This table gives band gaps for 13 crystals of space group I4_1/a. They were computed in VASP 6.6.1 at the HSE06 level. The crystal structures were relaxed beforehand with r2SCAN. The mean atomic mass is taken from the formula rather than from the calculations.

| crystal | mean atomic mass (u) | band gap (eV) |
|---|---|---|
| AuSn4 | 134.36 | 0.00 |
| BaWO4 | 64.19 | 6.34 |
| HfGeS4 | 63.23 | 0.92 |
| SrWO4 | 55.91 | 6.07 |
| HfGeO4 | 52.52 | 6.18 |
| CaWO4 | 47.99 | 5.70 |
| ZrSnO4 | 45.66 | 5.01 |
| NbO2 | 41.63 | 1.32 |
| ZrGeO4 | 37.98 | 5.80 |
| NaIO4 | 35.65 | 3.85 |
| YVO4 | 33.97 | 4.40 |
| KTcO4 | 33.35 | 4.77 |
| ScVO4 | 26.65 | 3.98 |

Within this table, the mean atomic mass does not follow the band gap in any clear way. The band gap increases steadily in the series CaWO4 5.70 eV, SrWO4 6.07 eV, BaWO4 6.34 eV.